Calculations with PBEsol in Quantum ESPRESSO 7.5 gave the formation energies of 16 crystals of space group Pm. These values are collected in the table. The column of mean atomic mass is not output of the calculations. It is taken from the formula.

```
crystal      mean atomic mass (u)  formation energy (eV/atom)
GaInAsN                     68.37                      0.0155
TiCrPC                      35.71                     -0.5933
HfSi2N4                     41.53                     -1.2039
Ba2TeSeO6                   57.72                     -1.9384
TaNb2V3N6                   50.30                     -1.3340
AlGaIn2O6                   42.23                     -1.9386
Ni2PdIrSi4                  66.05                     -0.6148
Cd3HgSe4                   106.71                     -0.4597
VNiRu2Si4                   53.01                     -0.5268
Ni3PtGe4                    82.71                     -0.3985
AlGa2InAs4                  72.62                     -0.3021
ZrTi3Si2Ge2                 54.53                     -0.8017
Ni2Pt2Si3Ge                 83.05                     -0.5948
ZnCd4HgTe6                 123.43                     -0.3215
CsK3Pb2O6                   63.38                     -1.2815
HfSi2GeO8                   36.27                     -2.6288
```

GaInAsN has the highest formation energy in the table, at 0.0155 eV/atom. HfSi2GeO8 has the lowest, at -2.6288 eV/atom. The formation energy tends to follow the mean atomic mass. It is mostly higher where the mean atomic mass is higher. Check Ba2TeSeO6 and TiCrPC for yourself. Ba2TeSeO6 has the higher mean atomic mass (57.72 u, against 35.71 u for TiCrPC), yet its formation energy (-1.9384 eV/atom) is lower than that of TiCrPC (-0.5933 eV/atom). Compare TiCrPC and HfSi2GeO8. Their mean atomic mass is close, at 35.71 u and 36.27 u. Their formation energy is far apart, at -0.5933 eV/atom and -2.6288 eV/atom.

These calculations do not tell whether each crystal can be made. Some of them are only hypothetical.